Crystals of space group Fm-3m: minimum optical phonon frequency, volume per atom, Poisson's ratio and shear modulus

Using PET-OMat-S in UPET, the minimum optical phonon frequency, volume per atom, Poisson's ratio and shear modulus were calculated for 11 crystals of space group Fm-3m, and these values make up the table below.

```
crystal	min. optical phonon at Γ (cm⁻¹)	volume per atom (Å³)	Poisson's ratio	shear modulus (GPa)
AlCu3	155	12.386	0.36	40.3
Li3Zn	168	16.342	0.34	7.8
Na3Bi	67	28.669	0.32	7.6
SrLaNi2S6	-127	19.003	0.43	11.8
SrMnF6	-25	19.335	0.33	18.9
BaMnF6	22	21.895	0.35	14.2
Au7Mo	54	17.939	0.44	15.1
Ba2LaFeO6	58	15.345	0.28	51.7
AlFe3	200	11.745	0.33	48.3
Li3Hg	156	17.384	0.36	8.0
Li7Mo	78	17.971	0.32	8.8
```

The Poisson's ratio ranges from 0.28 for Ba2LaFeO6, which has the lowest Poisson's ratio, up to 0.44 for Au7Mo, which has the highest Poisson's ratio. Knowing the minimum optical phonon frequency of a crystal in this table does not give a clear indication of its Poisson's ratio.

The negative numbers in the phonon table should be read as imaginary frequencies. Where they appear, the structure is not stable in the form we calculated.